## Computed mean nearest-neighbour distance and band gap of films with (010) faces that contain oxygen

Calculated mean nearest-neighbour distance and band gap are given here for 10 films with (010) faces that contain oxygen. The method is LDA, and the program is CP2K 2026.2.

```json
[
  {"crystal": "KClO3(010)", "crystal structure": "–", "film": "8 Å, O at the surface", "mean nearest-neighbour distance (Å)": 1.73, "band gap (eV)": 4.82},
  {"crystal": "NaNO2(010)", "crystal structure": "Imm2", "film": "5.4 Å", "mean nearest-neighbour distance (Å)": 1.51, "band gap (eV)": 2.45},
  {"crystal": "K3Se2Cl3O7(010)", "crystal structure": "–", "film": "8 Å, Se at the surface", "mean nearest-neighbour distance (Å)": 1.82, "band gap (eV)": 2.32},
  {"crystal": "TiO2(010)", "crystal structure": "Pbca", "film": "13.9 Å", "mean nearest-neighbour distance (Å)": 1.85, "band gap (eV)": 2.27},
  {"crystal": "TiSnO4(010)", "crystal structure": "Cmmm", "film": "10.0 Å", "mean nearest-neighbour distance (Å)": 1.94, "band gap (eV)": 1.56},
  {"crystal": "SnSiO4(010)", "crystal structure": "Cmmm", "film": "9.7 Å", "mean nearest-neighbour distance (Å)": 1.83, "band gap (eV)": 1.51},
  {"crystal": "Ag3SO3(010)", "crystal structure": "–", "film": "9 Å, S at the surface", "mean nearest-neighbour distance (Å)": 2.07, "band gap (eV)": 0.00},
  {"crystal": "Ag3CO3(010)", "crystal structure": "–", "film": "9 Å, C at the surface", "mean nearest-neighbour distance (Å)": 1.78, "band gap (eV)": 0.00},
  {"crystal": "Ag3O4(010)", "crystal structure": "–", "film": "9 Å, O at the surface", "mean nearest-neighbour distance (Å)": 2.00, "band gap (eV)": 0.00},
  {"crystal": "MgZn2CdO4(010)", "crystal structure": "Amm2", "film": "11.8 Å", "mean nearest-neighbour distance (Å)": 1.93, "band gap (eV)": 0.00}
]
```

Of the crystals in the table, Ag3SO3(010) has the largest mean nearest-neighbour distance, at 2.07 Å. The smallest mean nearest-neighbour distance belongs to NaNO2(010), at 1.51 Å. In most pairs of crystals, the one with the larger mean nearest-neighbour distance has the smaller band gap. Compare TiSnO4(010) with Ag3CO3(010). The mean nearest-neighbour distance of TiSnO4(010) is larger: 1.94 Å against 1.78 Å. The band gap of TiSnO4(010) is larger: 1.56 eV against 0.00 eV.